## A look at point defects in crystals that contain nitrogen through their gap between filled and empty levels and maximum atomic spin moment

Here are 8 point defects in crystals that contain nitrogen, each with its gap between filled and empty levels and maximum atomic spin moment as calculated by B3LYP. The calculations were run in VASP. The crystal structures used here had been relaxed beforehand with a different method, r2SCAN.

| crystal | crystal structure | defect | gap between filled and empty levels (eV) | max. spin moment of an atom (μB) |
|---|---|---|---|---|
| Sc2GaInN4 | P3m1 | Sc vacancy (site 2 of 2), cell of 31 atoms | 1.5 | 0.572 |
| AlGa3In2N6 | P3m1 | In vacancy (site 1 of 2), cell of 35 atoms | 1.1 | 0.534 |
| Si5SnN8 | Pm | Se-doped, cell of 28 atoms | 1.3 | 0.301 |
| Sc3Ga2InN6 | P3m1 | Ga vacancy (site 1 of 2), cell of 47 atoms | 0.0 | 0.283 |
| GaInN2 | P3m1 | Hg-doped, cell of 36 atoms | 0.0 | 0.180 |
| KLiSnN2 | P-4m2 | 16.7% In | 0.9 | 0.167 |
| ScAl2N3 | Cm | N vacancy (site 1 of 6), cell of 35 atoms | 1.7 | 0.156 |
| Zr3Si3N8 | R3 | Ge-doped, cell of 28 atoms | 1.1 | 0.116 |

Knowing the maximum atomic spin moment of a crystal here tells us little about its gap between filled and empty levels.